**Sheets that contain selenium, computed layer spacing, ionisation energy and energy above the bulk**

This entry records calculated layer spacing, ionisation energy and energy above the bulk for 8 sheets that contain selenium. All values were obtained with PBE+D3(BJ) as implemented in SIESTA.

```
crystal       form  layer spacing (Å)  ionisation energy (eV)  energy above the bulk (J/m²)
GaSe      3 layers             7.9777                     5.3                          0.32
GaInSe2   2 layers             8.2261                     5.6                          0.33
Ga2SeS    2 layers             7.6825                     5.5                          0.34
InSe      3 layers             8.3290                     5.4                          0.37
SnSeS     2 layers             5.9329                     6.1                          0.38
SnSe2     3 layers             6.0454                     5.9                          0.40
ZnBi2Se4  2 layers            12.5616                     5.3                          0.49
Sb2Te2Se  3 layers             9.8661                     4.6                          0.51
```

The highest ionisation energy in the table belongs to SnSeS, at 6.1 eV. The lowest belongs to Sb2Te2Se, at 4.6 eV. The ionisation energy and the layer spacing tend to move in opposite directions: where the ionisation energy is higher, the layer spacing is mostly smaller. The tendency does not hold for InSe and GaSe. Although the ionisation energy of InSe is higher (5.4 eV, compared with 5.3 eV), its layer spacing of 8.3290 Å is larger than the 7.9777 Å of GaSe.